### Table of minimum direct gaps for crystals that contain strontium

The minimum direct gaps of 13 crystals that contain strontium were calculated with RPBE. The program was VASP 6.6.1. The results are in the table. All structures were first relaxed. This was done with PBE. The mean atomic mass is not a calculated result. It follows from the formula.

```
crystal                    mean atomic mass (u)  minimum direct gap (eV)
SrCaBr4 (R-3m)                            74.55                     4.35
BaSrHf2O6 (Pmm2)                          67.79                     3.77
SrMoO4 (I4_1/a)                           41.26                     3.74
SrCaZr2O6 (P4/mmm)                        40.61                     3.68
SrMgO2 (Pnma)                             35.98                     3.64
SrS (rock salt)                           59.84                     3.10
Sr3MgNb2O9 (P-3m1)                        41.13                     2.98
SrTiO3 (cubic perovskite)                 36.70                     2.17
SrCaTiO4 (I4mm)                           34.22                     2.14
SrTi2PbO6 (P4/mmm)                        48.65                     2.00
Ba2SrTi3O9 (Cmmm)                         43.32                     1.96
SrSnO3 (cubic perovskite)                 50.87                     1.88
Ba2SrSn3O9 (Cmmm)                         57.49                     0.96
```

Of all the crystals, SrCaBr4 has the largest minimum direct gap. It is 4.35 eV. At the other end stands Ba2SrSn3O9, with 0.96 eV. In this table, knowing the minimum direct gap does not tell us much about the mean atomic mass.